The table lists 10 carbon interstitials with their maximum shift of a host atom, density of states near the Fermi level and defect formation energy. Every value comes from my PBEsol calculations in the unnamed plane-wave code.

| crystal | crystal structure | defect | max. shift of a host atom (Å) | DOS within 0.4 eV of the Fermi level (states/eV per atom) | defect formation energy (eV) |
|---|---|---|---|---|---|
| LaIr3 | R-3m | C interstitial, cell of 37 atoms | 0.336 | 0.833 | 1.915 |
| Ti3Co3SiGe2 | P-6 | C interstitial, cell of 28 atoms | 0.412 | 0.710 | 0.802 |
| ZrTiH2 | Pmmm | C interstitial, cell of 33 atoms | 0.138 | 0.526 | -0.583 |
| Ti7WC4 | R3m | C interstitial, cell of 25 atoms | 0.052 | 0.495 | -2.102 |
| Ti3Ta3Al2C4 | P3m1 | C interstitial, cell of 49 atoms | 0.176 | 0.346 | 1.035 |
| ZrTaC2 | C2/m | C interstitial, cell of 33 atoms | 0.331 | 0.254 | 3.987 |
| Ta5NbN6 | Pm | C interstitial, cell of 25 atoms | 2.228 | 0.154 | 3.076 |
| LuYB4C4 | P4/m | C interstitial, cell of 41 atoms | 0.754 | 0.149 | 3.292 |
| CsSrGa4H4 | P2/m | C interstitial, cell of 41 atoms | 2.676 | 0.130 | 1.997 |
| Si4GeSn2C5 | Cm | C interstitial, cell of 37 atoms | 0.652 | 0.110 | 3.655 |

Where the density of states near the Fermi level is higher, the defect formation energy is mostly lower. Compare the C interstitial in LaIr3 with the C interstitial in Ti7WC4. The density of states near the Fermi level of the C interstitial in LaIr3 is 0.833 states/eV per atom, that of the C interstitial in Ti7WC4 0.495 states/eV per atom, but the defect formation energy of the C interstitial in LaIr3, 1.915 eV, is higher than that of the C interstitial in Ti7WC4, -2.102 eV.

I treated the defects as neutral and took the pure elements as the source and sink of exchanged atoms.